# Computed values: maximum gap near the Fermi level, outward shift of the neighbours, maximum shift of a host atom and defect formation energy of aluminium vacancies in crystals that contain phosphorus

The table lists the maximum gap near the Fermi level, outward shift of the neighbours, maximum shift of a host atom and defect formation energy of 9 aluminium vacancies in crystals that contain phosphorus. All values were calculated with PBEsol in VASP 6.6.1.

```
crystal     crystal structure                                                               defect  max. gap near the Fermi level (eV)  mean outward shift of neighbours (Å)  max. shift of a host atom (Å)  defect formation energy (eV)
Al2GaP3                  C222                           Al vacancy (site 3 of 3), cell of 23 atoms                                1.18                                -0.014                           0.07                         4.751
Al6InAs2P5               Imm2                           Al vacancy (site 2 of 6), cell of 27 atoms                                1.04                                -0.122                           0.19                         4.912
AlGaIn2P4                 I-4                                         Al vacancy, cell of 31 atoms                                1.14                                -0.232                           0.23                         4.727
Al6GaAs6P                  Cm                           Al vacancy (site 2 of 6), cell of 27 atoms                                1.07                                -0.210                           0.34                         4.123
Al4Sb3P                 P-42m  Al vacancy, −1% biaxial strain in the (001) plane, cell of 31 atoms                                0.45                                -0.303                           0.48                         2.502
Al3SbAsP                 P3m1                 Al vacancy (next to 3 As and 1 Sb), cell of 23 atoms                                0.47                                -0.278                           0.54                         2.930
Al2SbP                    R3m                  Al vacancy (next to 3 P and 1 Sb), cell of 27 atoms                                0.51                                -0.135                           0.60                         2.966
Al5SbAs3P                  Cm            Al vacancy (next to 1 As, 2 P and 1 Sb), cell of 29 atoms                                0.52                                -0.295                           0.84                         3.517
AlInP2                    R3m                                         Al vacancy, cell of 27 atoms                                0.84                                -0.662                           2.20                         3.682
```

In most pairs of crystals, the one with the larger outward shift of the neighbours has the smaller maximum shift of a host atom. The Al vacancy in Al2SbP and the Al vacancy in AlGaIn2P4 break the tendency. With -0.135 Å, the outward shift of the neighbours of the Al vacancy in Al2SbP is larger than the -0.232 Å of the Al vacancy in AlGaIn2P4. Its maximum shift of a host atom, 0.60 Å, is larger than the 0.23 Å of the Al vacancy in AlGaIn2P4. Split the table in two. The 3 crystals that contain gallium average 0.21 Å in maximum shift of a host atom. The others average 0.81 Å. In maximum shift of a host atom, the Al vacancy in AlInP2 leads the table with 2.20 Å. The Al vacancy in Al2GaP3 comes last with 0.07 Å. Defect energies refer to exchange of atoms with the pure elements. The defects are neutral.